The following table gives the calculated volume per atom and elastic constant C33 of 7 crystals that contain magnesium. The calculations were carried out with PBEsol in GPAW 26.7.0.

```
crystal    structure  volume per atom (Å³)  C33 (GPa)
MgGeN2         I-42d                 11.86      178.4
MgSnN2          P3m1                 14.00      199.0
LiMg2          P-3m1                 21.64       62.4
MgPbTeSe         R3m                 26.83       79.7
MgCdHgSe3       P3m1                 27.71       76.5
Rb2Mg2SbP       P4mm                 29.57       34.0
MgCdTe2        P-4m2                 33.58       48.7
```

At one end of the range lies MgCdTe2, with a volume per atom of 33.58 Å³, and at the other end lies MgGeN2, with a volume per atom of 11.86 Å³. A tendency is seen for the elastic constant C33 to decrease as the volume per atom increases: crystals with a larger volume per atom mostly show a lower elastic constant C33. The tendency does not hold for MgSnN2 and MgGeN2. Here MgSnN2 has the larger volume per atom (14.00 Å³, against 11.86 Å³ for MgGeN2), but its elastic constant C33, 199.0 GPa, is higher than the 178.4 GPa found for MgGeN2.